**Calculated mean nearest-neighbour distance, band gap and density of crystals that contain oxygen**

Below, 13 crystals that contain oxygen are compared by their mean nearest-neighbour distance, band gap and density. Every entry is a calculated result, obtained with rVV10 in the unnamed plane-wave code.

```
crystal,structure,mean nearest-neighbour distance (Å),band gap (eV),density (g/cm³)
PbO,Pmn2_1,2.28,1.64,9.50
MgCd2Pb3O6,Imm2,2.22,0.24,7.26
SnPbO3,P4mm,2.17,0.81,8.64
MgPbO2,P4mm,2.16,1.45,6.03
Ba2TaBiO6,Pmm2,2.15,1.89,6.99
ZnCd3O4,I4mm,2.13,0.00,7.04
Ge3SnO4,I4mm,2.12,1.06,5.19
VClO,Pmmn,2.10,0.00,3.45
HfNb2Ge3O9,P4mm,2.04,0.00,5.81
TiNb3O8,P2/m,2.02,0.00,5.33
CuO,Cmce,1.99,0.00,6.13
MgO,wurtzite,1.99,3.35,2.76
H8C13O,P2/c,1.17,2.44,1.46
```

A higher density usually goes together with a larger mean nearest-neighbour distance in this table. The tendency does not hold for CuO and Ge3SnO4. Of the two, CuO has the higher density, at 6.13 g/cm³ compared with 5.19 g/cm³. Its mean nearest-neighbour distance, however, is smaller: 1.99 Å compared with 2.12 Å.